Density, volume per atom and formation energy across crystals of three elements

We calculate the density, volume per atom and formation energy of 12 crystals of three elements with PBE in GPAW 26.7.0 and collect the values in the table below. The mean atomic mass does not come from the calculations. It follows from the formula.

```
crystal            density (g/cm³)  volume per atom (Å³)  formation energy (eV/atom)  mean atomic mass (u)
Na3TiF8 (Cmcm)                 2.5                 15.01                       -2.80                    22
Mg3In3Si2 (Pm)                 4.3                 22.87                        0.08                    59
Ga3AsP2 (P3m1)                 4.3                 22.17                       -0.38                    58
Si3Ge9Sn4 (Cm)                 4.8                 25.98                        0.08                    76
Ni2RuSi6 (I4/mmm)              5.1                 14.03                       -0.35                    43
AlInSe3 (R32)                  5.3                 23.77                       -0.61                    76
GaInSb2 (R3m)                  5.4                 33.00                       -0.13                   107
Ge3Te2S (I4/mmm)               5.6                 24.82                       -0.07                    84
Hf3NbO8 (P-4m2)                9.4                 11.16                       -3.13                    63
MgHf11Si8 (P4/m)              10.1                 18.16                       -0.74                   111
TaNbC2 (Cm)                   11.0                 11.22                       -0.65                    74
Ta3NbC4 (P4/mmm)              12.7                 11.22                       -0.65                    85
```

- The density ranges from 2.5 g/cm³ for Na3TiF8 to 12.7 g/cm³ for Ta3NbC4.
- A higher density tends to go with a higher mean atomic mass.
- TaNbC2 and GaInSb2 go against this tendency: TaNbC2 has the higher density (11.0 g/cm³ against 5.4 g/cm³), yet its mean atomic mass is lower (74 u against 107 u).
- GaInSb2 has heavier atoms than TaNbC2, yet it is less dense. The reason is the larger volume per atom of GaInSb2, 33.00 Å³ compared with 11.22 Å³, and density is mass per volume.
- The mean density is 11.0 g/cm³ for the 3 crystals that contain niobium and 5.3 g/cm³ for all others.